We calculate the mean nearest-neighbour distance, product of resistivity and mean free path and Drude plasma energy of 11 crystals with the hcp structure with PBE, using SIESTA, and collect the results below.

| crystal | mean nearest-neighbour distance (Å) | resistivity × mean free path (×10⁻¹⁶ Ω m²) | Drude plasma energy (eV) |
|---|---|---|---|
| Li | 3.045 | 9.6 | 6.6 |
| Os | 2.699 | 5.6 | 8.4 |
| Mg | 3.174 | 9.5 | 7.8 |
| Hf | 3.139 | 13.8 | 4.2 |
| Ca | 3.857 | 20.0 | 3.6 |
| Pb | 3.543 | 9.2 | 8.2 |
| Sc | 3.213 | 9.0 | 3.8 |
| Tc | 2.720 | 4.9 | 8.1 |
| Y | 3.533 | 10.3 | 4.0 |
| Zr | 3.195 | 13.7 | 4.0 |
| Zn | 2.630 | 9.4 | 9.1 |

A larger mean nearest-neighbour distance usually goes with a lower Drude plasma energy in this set. One exception is Pb compared with Hf. Its mean nearest-neighbour distance is larger (3.543 Å against 3.139 Å), while its Drude plasma energy is higher (8.2 eV against 4.2 eV).